## Results for crystals that contain oxygen: density and maximum atomic spin moment

The density and maximum atomic spin moment of 15 crystals that contain oxygen follow, all computed in the unnamed plane-wave code with r2SCAN.

| crystal | structure | density (g/cm³) | max. spin moment of an atom (μB) |
|---|---|---|---|
| La3Eu3Ga2O10 | Fmm2 | 7.49 | 6.622 |
| Sr2NiWO6 | I4/m | 6.99 | 1.671 |
| Ta2VMoO8 | Cm | 6.75 | 1.691 |
| La2TiInO6 | R-3 | 6.74 | 0.672 |
| Zr2VWO8 | Cmmm | 6.26 | 1.942 |
| HfV3O8 | Immm | 6.09 | 0.952 |
| AlInCu2O5 | P6_3/mmc | 5.74 | 0.660 |
| Cu5SbAsO10 | P1 | 5.54 | 0.688 |
| VSnO4 | Pmn2_1 | 5.36 | 0.894 |
| Fe2CoO4 | spinel | 5.17 | 3.946 |
| MgCuO3 | R-3 | 4.64 | 0.537 |
| Ca2Co2O5 | Pbam | 4.62 | 1.952 |
| Mg4Zn3NiO8 | P3m1 | 4.23 | 1.597 |
| RbCeSeO | Pmm2 | 4.20 | 0.859 |
| VBe3O4 | Pm-3m | 3.98 | 1.954 |

No clear trend links density to maximum atomic spin moment in this table. The largest maximum atomic spin moment belongs to La3Eu3Ga2O10 (6.622 μB), the smallest to MgCuO3 (0.537 μB).